The table that follows gathers 12 crystals that contain magnesium together with their mean nearest-neighbour distance, formation energy and band gap. The values are not measured but calculated, with r2SCAN as implemented in VASP. The column of mean atomic masses stands apart from the others: its values follow from the composition alone.

```
crystal       structure  mean nearest-neighbour distance (Å)  formation energy (eV/atom)  mean atomic mass (u)  band gap (eV)
Mg3Al2N4           C2/c                                 1.97                     -1.2000                 20.32            3.5
MgCd3O4          Cmc2_1                                 2.08                     -1.6116                 53.19            0.9
MgZn2Se3           P3m1                                 2.47                     -1.0408                 65.33            2.1
Mg4TeS3              Cm                                 2.49                     -1.4607                 40.12            2.5
Mg3Zn3Cd2Se8       Cmm2                                 2.52                     -1.0451                 70.35            2.1
Mg5Te2Se2S         Imm2                                 2.60                     -1.3120                 56.67            2.6
Mg2AsI              R3m                                 2.60                     -0.8013                 62.61            1.2
Mg3Ag2P2S        P4/mmm                                 2.64                     -0.5626                 47.83            0.0
MgIn4CdSe8        F-43m                                 2.66                     -0.8105                 87.70            1.1
MgHgTe2            P3m1                                 2.81                     -0.6128                120.02            0.6
Mg10InTl             C2                                 3.13                     -0.0377                 46.85            0.0
Mg10TlPb             C2                                 3.16                     -0.0222                 54.55            0.0
```

By and large, mean nearest-neighbour distance and formation energy move in the same direction in this table. Consider Mg5Te2Se2S and MgZn2Se3. The mean nearest-neighbour distance is 2.60 Å for Mg5Te2Se2S and 2.47 Å for MgZn2Se3, so Mg5Te2Se2S has the larger mean nearest-neighbour distance. Its formation energy, however, is lower: -1.3120 eV/atom, as against -1.0408 eV/atom.